## Elastic constant C33, elastic constant C44 and elastic constant C11 across a set of crystals of space group R3m

Each row of the table is one of 15 crystals of space group R3m, and the columns give the elastic constant C33, elastic constant C44 and elastic constant C11. These values were obtained by calculation with Stillinger-Weber in LAMMPS.

| crystal | C33 (GPa) | C44 (GPa) | C11 (GPa) |
|---|---|---|---|
| Cd4HgSe2S3 | 110 | 30.7 | 106 |
| Zn3Cd5Se7S | 99 | 25.9 | 112 |
| ZnCd4Te4Se | 78 | 18.9 | 81 |
| ZnSe | 103 | 25.1 | 100 |
| Hg7Se2S5 | 99 | 20.2 | 96 |
| ZnTe | 82 | 18.5 | 79 |
| Cd3HgTe3Se | 77 | 18.2 | 74 |
| ZnCd4Te3Se2 | 89 | 22.4 | 83 |
| Zn3Cd2Te3Se2 | 101 | 24.4 | 85 |
| Zn5Te3S2 | 117 | 26.6 | 161 |
| Cd8TeSe4S3 | 104 | 30.1 | 101 |
| Zn6HgTe7 | 78 | 16.8 | 78 |
| Zn2Hg3Se2S3 | 115 | 24.8 | 111 |
| Cd7Se2S5 | 116 | 35.6 | 113 |
| Zn2Hg2TeSe2S | 103 | 22.2 | 103 |

For elastic constant C11, the table runs from 74 GPa for Cd3HgTe3Se up to 161 GPa for Zn5Te3S2. In this table, elastic constant C33 and elastic constant C11 tend to move in the same direction, with a higher elastic constant C33 in most cases pairing with a higher elastic constant C11. Not every pair follows this rule. Cd8TeSe4S3 has a higher elastic constant C33 than Zn3Cd5Se7S (104 GPa against 99 GPa), yet its elastic constant C11 is lower: 101 GPa against 112 GPa.

It is worth remembering that not all of these crystals may be possible to make. Calculations like these cannot tell us that, and some exist only on paper.